**Crystals with the rock-salt structure: density and lattice parameter a**

The following table gathers 11 crystals with the rock-salt structure, together with their density and lattice parameter a as calculated at the WC level in Quantum ESPRESSO 7.5. Keep in mind that the mean atomic mass needs no calculation at all: the formula alone determines it.

\begin{tabular}{lrrr}
\hline
crystal & density (g/cm³) & a (Å) & mean atomic mass (u) \\
\hline
SnSb & 7.07 & 6.09 & 120.23 \\
BeTe & 6.01 & 5.32 & 68.31 \\
FeN & 7.32 & 3.99 & 34.93 \\
TiC & 5.00 & 4.30 & 29.94 \\
LiCl & 2.16 & 5.07 & 21.20 \\
ZrN & 7.37 & 4.56 & 52.62 \\
PbSb & 8.89 & 6.26 & 164.48 \\
VO & 6.29 & 4.13 & 33.47 \\
FeO & 6.22 & 4.25 & 35.92 \\
LiBr & 3.62 & 5.42 & 43.42 \\
VSe & 6.08 & 5.22 & 64.96 \\
\hline
\end{tabular}

The lattice parameter a ranges from 3.99 Å for FeN up to 6.26 Å for PbSb. There is a general tendency in the table for the mean atomic mass to increase as the lattice parameter a increases. Contrary to this tendency, LiCl has a larger lattice parameter a than FeN (5.07 Å against 3.99 Å), while its mean atomic mass is lower (21.20 u against 34.93 u).